**Crystals of space group I4/mmm: elastic constant C44, elastic constant C13, longitudinal speed of sound and elastic constant C11 from calculation**

Using UPET 0.3.1, the elastic constant C44, elastic constant C13, longitudinal speed of sound and elastic constant C11 of the 12 crystals of space group I4/mmm collected in this table were computed with PET-OMat-S.

```
crystal	C44 (GPa)	C13 (GPa)	longitudinal speed of sound (km/s)	C11 (GPa)
Hf4CN2	115	114	5.314	411.12
TiMo2	46	136	5.665	311.54
YAl8Ni4	66	50	6.857	254.22
Co3Ni2Si10	67	129	6.776	234.50
Cr2Ga	94	87	5.685	230.49
MnNi2	97	121	5.112	212.60
TiH2	1	112	6.087	207.61
TiMn2Ga5	62	77	5.088	167.88
Ag5Au4	32	98	3.168	145.85
CuPdSn	40	87	4.007	137.53
Th2BiN2	26	40	3.420	130.49
Li2PdH4	8	6	4.133	91.53
```

In most cases, a higher longitudinal speed of sound goes together with a higher elastic constant C11. One deviation concerns Co3Ni2Si10 and Hf4CN2, where the longitudinal speed of sound is higher for Co3Ni2Si10 (6.776 km/s, compared with 5.314 km/s for Hf4CN2) but the elastic constant C11 of Co3Ni2Si10 (234.50 GPa) is lower than that of Hf4CN2 (411.12 GPa). Likewise, Li2PdH4 shows the higher longitudinal speed of sound when compared with Ag5Au4 (4.133 km/s and 3.168 km/s, respectively), but its elastic constant C11 is lower (91.53 GPa against 145.85 GPa). Of all entries, Ag5Au4 has the lowest longitudinal speed of sound at 3.168 km/s, whereas YAl8Ni4 reaches 6.857 km/s, the highest longitudinal speed of sound listed.